Computed minimum direct gap and volume per atom for crystals of four elements

LDA calculations performed in CP2K provide the minimum direct gap and volume per atom of the 14 crystals of four elements collected here. The mean atomic mass is not a result of the calculations but follows directly from the chemical formula.

| crystal | minimum direct gap (eV) | mean atomic mass (u) | volume per atom (Å³) |
|---|---|---|---|
| Al4GaInN6 (Cm) | 2.6 | 31.4 | 11.095 |
| Na4Mg2SeS3 (Fmm2) | 2.4 | 31.6 | 24.551 |
| Sc2GaInO6 (P-3m1) | 2.2 | 37.0 | 11.862 |
| Y2Sc5InN8 (C222) | 0.3 | 39.3 | 11.879 |
| Al2GaAsP2 (P3m1) | 1.5 | 43.4 | 20.671 |
| Al2Ga3AsP4 (R3m) | 1.4 | 46.2 | 20.311 |
| GaInCdO4 (R3m) | 0.6 | 51.6 | 12.538 |
| Rb2LaAgCl6 (Fm-3m) | 3.6 | 63.0 | 29.993 |
| Rb2Ge2Br3Cl3 (P-4m2) | 0.2 | 66.2 | 28.758 |
| Zn5PbSe3S3 (Cm) | 1.5 | 72.3 | 22.130 |
| Al2Ga2Sb3As (R3m) | 0.4 | 79.2 | 26.569 |
| Cd5PbSe3S3 (Cm) | 1.1 | 91.9 | 26.995 |
| GaInTeSe (P3m1) | 0.3 | 97.8 | 28.730 |
| Zn4PbTe4Se (R3m) | 0.6 | 105.8 | 28.735 |

No crystal in the table exceeds the volume per atom of Rb2LaAgCl6 (29.993 Å³), and none falls below that of Al4GaInN6 (11.095 Å³). Mean atomic mass and volume per atom are positively correlated in this set: crystals whose mean atomic mass is higher mostly have a larger volume per atom. GaInCdO4 and Na4Mg2SeS3 run counter to this tendency. With 51.6 u, GaInCdO4 has a higher mean atomic mass than Na4Mg2SeS3 with 31.6 u, but a smaller volume per atom: 12.538 Å³ compared with 24.551 Å³. For Al4GaInN6 and Na4Mg2SeS3, the mean atomic mass is almost the same (31.4 u versus 31.6 u), whereas the volume per atom differs clearly (11.095 Å³ versus 24.551 Å³). Averaged over the 5 crystals that contain indium, the volume per atom is 15.221 Å³. For the remaining crystals the mean is 25.413 Å³.